Crystals of space group R3m compared by c-axis thermal expansion coefficient at 300 K and band gap

Calculations with PBEsol in Quantum ESPRESSO 7.5 supplied the c-axis thermal expansion coefficient at 300 K and band gap shown for the 8 crystals of space group R3m in this table.

```
crystal,c-axis thermal expansion coefficient at 300 K (×10⁻⁶/K),band gap (eV)
AlBSbN,5,0.0
ZnGeN2,5,0.0
CdGeN2,1,0.0
AlBP2,2,0.3
AlBAs2,3,0.3
KNbO3,2,2.1
ZnBeS2,6,2.7
AlN,3,3.7
```

The largest c-axis thermal expansion coefficient at 300 K in the set belongs to ZnBeS2 (6 ×10⁻⁶/K), and the smallest belongs to CdGeN2 (1 ×10⁻⁶/K). Plotted against each other, the band gap and the c-axis thermal expansion coefficient at 300 K of these crystals scatter without a clear trend.